### Films that contain zirconium compared by density of states near the Fermi level, surface energy and work function

The following values of the density of states near the Fermi level, surface energy and work function refer to 17 films that contain zirconium and were obtained from PBEsol calculations performed with Quantum ESPRESSO.

```
crystal,crystal structure,film,DOS within 0.2 eV of the Fermi level (states/eV per atom),surface energy (J/m²),work function (eV)
ZrVNi4(100),C2/m,15.5 Å,0.740,2.389,4.825
ZrCuSn2(100),P4/nmm,6.2 Å,0.825,1.446,4.347
ZrOs2(10-10),P6_3/mmc,13.4 Å,1.135,3.066,4.020
ZrAs(11-20),P6_3/mmc,9.5 Å,0.570,1.649,3.975
Zr2NiPt(010),Amm2,5.1 Å,0.760,2.034,3.938
Zr4ZnPt(100),C2/m,10.9 Å,1.204,2.180,3.916
Zr2AlC(10-10),P6_3/mmc,8.5 Å,0.615,2.311,3.836
YZrPt2(010),Amm2,5.3 Å,0.758,1.675,3.821
ZrMoN2(11-20),P-6m2,7.5 Å,0.717,1.859,3.767
ScZrCu2(110),P4/mmm,4.5 Å,1.365,1.566,3.603
ZrHf3N4(010),C2/m,8.0 Å,0.571,3.041,3.572
ZrHfC2(100),P4/nmm,6.6 Å,0.295,3.601,3.240
Zr5HfN6(010),C2/m,4.8 Å,0.656,2.955,3.189
ZrNbCN(110),P4/mmm,9.0 Å,0.406,1.645,3.092
Zr5C2N3(100),C2/m,10.9 Å,0.289,2.116,2.613
Zr3Hf2C2N3(010),Immm,4.6 Å,0.334,1.854,2.585
ZrHfTiN3(010),Imm2,8.9 Å,0.463,1.615,2.410
```

For most pairs of crystals in the table, the one with the higher density of states near the Fermi level also has the larger work function. The tendency does not hold for ScZrCu2(110) and ZrVNi4(100). With a density of states near the Fermi level of 1.365 states/eV per atom, ScZrCu2(110) exceeds ZrVNi4(100) (0.740 states/eV per atom) in this respect, but its work function of 3.603 eV is smaller than that of ZrVNi4(100), which is 4.825 eV.

A further exception is YZrPt2(010), whose density of states near the Fermi level is higher than that of ZrAs(11-20) (0.758 states/eV per atom against 0.570 states/eV per atom), yet whose work function, at 3.821 eV, is smaller than the 3.975 eV found for ZrAs(11-20). The 5 crystals that contain carbon have a mean density of states near the Fermi level of 0.388 states/eV per atom, against 0.814 states/eV per atom for the remaining entries.